Here are volume per atom, elastic constant C44 and shear modulus of 8 crystals that contain iodine. Every number comes from a PET-MAD-S 1.6 calculation in UPET.

| crystal | volume per atom (Å³) | C44 (GPa) | shear modulus (GPa) |
|---|---|---|---|
| Hg2AsI (R3m) | 34.29 | 3 | 7.62 |
| LiCuIBr (R3m) | 26.35 | 6 | 8.75 |
| Cs2SnI6 (Fm-3m) | 44.93 | 8 | 4.47 |
| Rb2PtI6 (Fm-3m) | 40.47 | 8 | 6.18 |
| Zn2AsI (P3m1) | 27.59 | 9 | 16.93 |
| Cs3RbI2Br2 (R-3m) | 51.39 | 9 | 5.00 |
| KTlI2 (P-3m1) | 44.28 | 11 | 5.69 |
| Li6MgI8 (Fm-3m) | 28.68 | 14 | 12.39 |

In this set, elastic constant C44 does not follow volume per atom in any clear way. The elastic constant C44 of Li6MgI8 is the highest in the set (14 GPa), and that of Hg2AsI is the lowest (3 GPa).